Mean nearest-neighbour distance, surface energy and electron affinity of films that contain carbon

Here we look at 8 films that contain carbon. For each one, PBEsol calculations in GPAW gave the mean nearest-neighbour distance, surface energy and electron affinity shown in the table.

```
crystal,crystal structure,film,mean nearest-neighbour distance (Å),surface energy (J/m²),electron affinity (eV)
GeSn2C(11-20),R3m,5.8 Å,2.188,0.42,4.2
Sr2Li2TeC(100),Pmn2_1,8.2 Å,2.415,0.46,2.2
Ge5C3(010),Cm,5.0 Å,1.882,0.50,4.1
Al2TeC(11-20),R3m,7.3 Å,2.092,0.60,3.9
Si2GeC(100),Pmn2_1,9.9 Å,1.999,0.68,4.6
Si5Ge3C2(100),Imm2,3.5 Å,2.019,0.90,4.4
Ga3InC3(11-20),P-6m2,3.4 Å,1.984,1.21,4.2
Si3C(100),Pmn2_1,10.0 Å,1.864,1.26,4.4
```

There is a clear tendency in the table. Crystals whose surface energy is higher usually have a mean nearest-neighbour distance that is smaller. Ge5C3(010) and Si5Ge3C2(100) break the rule: Si5Ge3C2(100) has a higher surface energy (0.90 J/m² against 0.50 J/m²) and still a larger mean nearest-neighbour distance (2.019 Å against 1.882 Å). The surface energy ranges from 0.42 J/m² for GeSn2C(11-20) up to 1.26 J/m² for Si3C(100). The 3 crystals that contain silicon have a mean surface energy of 0.95 J/m², the others one of 0.64 J/m².